**Calculated maximum zone-centre phonon frequency without LO shift, bulk modulus and transverse speed of sound of crystals of three elements**

The table lists the maximum zone-centre phonon frequency without LO shift, bulk modulus and transverse speed of sound of 8 crystals of three elements, calculated with EAM in LAMMPS 22 Jul 2025.

```
crystal    structure  max. phonon at Γ, no LO shift (cm⁻¹)  bulk modulus (GPa)  transverse speed of sound (km/s)
Fe2NiPd         P3m1                                264.76               131.8                               2.1
Co2NiPd         Cmmm                                292.14               167.3                               2.5
Co3Ni3Cu2       P4mm                                310.07               168.0                               2.9
Co10NiAg        P3m1                                316.69               168.7                               2.5
Co2CuPt           Cm                                285.69               181.6                               2.0
NiPdPt          P3m1                                240.08               213.2                               2.0
Co2PdPt       P2_1/m                                260.50               218.8                               2.1
Fe2Co3Pt        Cmmm                                318.78               225.8                               2.6
```

The transverse speed of sound mostly follows the maximum zone-centre phonon frequency without LO shift. A crystal whose maximum zone-centre phonon frequency without LO shift is higher usually also has a higher transverse speed of sound. Co2CuPt goes against this tendency. Its maximum zone-centre phonon frequency without LO shift is higher than that of Co2PdPt (285.69 cm⁻¹ against 260.50 cm⁻¹), yet its transverse speed of sound is lower (2.0 km/s against 2.1 km/s).

Across the table the maximum zone-centre phonon frequency without LO shift ranges from 240.08 cm⁻¹ for NiPdPt to 318.78 cm⁻¹ for Fe2Co3Pt. The 4 crystals that contain palladium have a mean maximum zone-centre phonon frequency without LO shift of 264.37 cm⁻¹, the others one of 307.81 cm⁻¹.